Crystals that contain yttrium: effective electron mass and band gap

We calculated the effective electron mass and band gap of 16 crystals that contain yttrium. The method was MS2. The calculations ran in VASP. Before these calculations, all structures were relaxed with r2SCAN. The mean atomic mass was not calculated. It is taken from the formula.

| crystal | structure | mean atomic mass (u) | electron mass (mₑ) | band gap (eV) |
|---|---|---|---|---|
| LaYTaNbO8 | P2 | 52 | 2.290 | 3.80 |
| La2YAlO6 | R-3 | 49 | 2.178 | 4.67 |
| YSc2AlO6 | R-3 | 30 | 1.722 | 4.74 |
| YTaO4 | P2_1/c | 56 | 0.649 | 2.90 |
| LaLu2YO6 | P4/mmm | 67 | 0.637 | 1.31 |
| YVSe4 | I4_1/amd | 76 | 0.620 | 0.60 |
| LaYSc2O6 | P4/mmm | 41 | 0.579 | 2.86 |
| Y2Si2O7 | C2/m | 31 | 0.525 | 5.17 |
| LaYAl2O6 | P4/mmm | 38 | 0.489 | 3.40 |
| Y2O3 | R-3c | 45 | 0.486 | 4.74 |
| Y2Hf2O7 | C2/m | 59 | 0.476 | 4.62 |
| Y2Ge2O7 | C2/m | 40 | 0.438 | 4.39 |
| Lu2YAlO6 | R-3 | 56 | 0.437 | 4.16 |
| Cs3YBr6 | Fm-3m | 97 | 0.426 | 4.80 |
| YScGaN3 | C2/m | 41 | 0.390 | 0.93 |
| YScAlN3 | C2/m | 34 | 0.316 | 0.60 |

Compare the band gap with the effective electron mass. No clear pattern appears.